Crystals of space group C2/m and their density, volume per atom and density of states near the Fermi level

The table holds 10 crystals of space group C2/m. It lists their density, volume per atom and density of states near the Fermi level. CP2K was used to compute these with optB88-vdW. The mean atomic mass is a property of the formula. The calculations do not produce it.

| crystal | density (g/cm³) | mean atomic mass (u) | volume per atom (Å³) | DOS within 0.2 eV of the Fermi level (states/eV per atom) |
|---|---|---|---|---|
| AlBP2 | 2.78 | 24.93 | 14.9 | 0.282 |
| TiAl6Mo | 4.09 | 38.21 | 15.5 | 0.234 |
| V2NiS4 | 4.60 | 41.26 | 14.9 | 0.758 |
| Ti2SiGe | 5.20 | 49.11 | 15.7 | 0.562 |
| Zr2SiGe | 6.11 | 70.79 | 19.3 | 0.407 |
| BaNi2As2 | 6.50 | 80.91 | 20.7 | 0.706 |
| MgAg2 | 7.12 | 80.02 | 18.7 | 0.259 |
| HfTeSe | 7.42 | 128.35 | 28.7 | 0.078 |
| NiCu5 | 8.73 | 62.74 | 11.9 | 0.427 |
| Hf2SiGe | 10.21 | 114.42 | 18.6 | 0.415 |

Crystals with a higher mean atomic mass mostly have a higher density as well. This is a tendency, not a strict rule. An exception: BaNi2As2 has a mean atomic mass of 80.91 u, above the 62.74 u of NiCu5. Its density, 6.50 g/cm³, is lower than the 8.73 g/cm³ of NiCu5. The atoms of BaNi2As2 are heavier than those of NiCu5. Yet BaNi2As2 is the less dense of the two. Its atoms take up more room, with 20.7 Å³ per atom against 11.9 Å³. Density is the mean atomic mass over the volume per atom. So the larger volume explains the result. Of all crystals here, Hf2SiGe has the highest density. Its value is 10.21 g/cm³. The lowest density is that of AlBP2, at 2.78 g/cm³. Only one element differs along Ti2SiGe 5.20 g/cm³, Zr2SiGe 6.11 g/cm³, Hf2SiGe 10.21 g/cm³. It moves down the periodic table within its group. The density goes up each time.